This section reports the density and density of states near the Fermi level of 10 crystals that contain tantalum. The values were calculated with VASP, using r2SCAN. Whether each of these crystals can be synthesised is not established by such calculations. Some are known only as hypothetical structures.

| crystal | density (g/cm³) | DOS within 0.2 eV of the Fermi level (states/eV per atom) |
|---|---|---|
| Ta3Ge (Pm-3n) | 14.96 | 1.0 |
| TiTa2NbGe4 (I-4m2) | 9.26 | 0.6 |
| TaNbSe5 (Pm) | 5.58 | 0.6 |
| TaAlCoCu (P4mm) | 10.44 | 0.6 |
| Ta3Mo5 (Pmmm) | 12.89 | 0.5 |
| TiTaMoC3 (P3m1) | 9.45 | 0.4 |
| TiTa2NbC4 (P2/m) | 10.44 | 0.3 |
| TiTaPb2O6 (P4/mmm) | 9.54 | 0.3 |
| TaW2Si3Ge3 (I4mm) | 10.77 | 0.2 |
| TaV2N3 (Cm) | 9.58 | 0.1 |

When the density is compared with the density of states near the Fermi level across the table, no systematic trend emerges. The densities of states near the Fermi level range from 0.1 states/eV per atom for TaV2N3 to 1.0 states/eV per atom for Ta3Ge.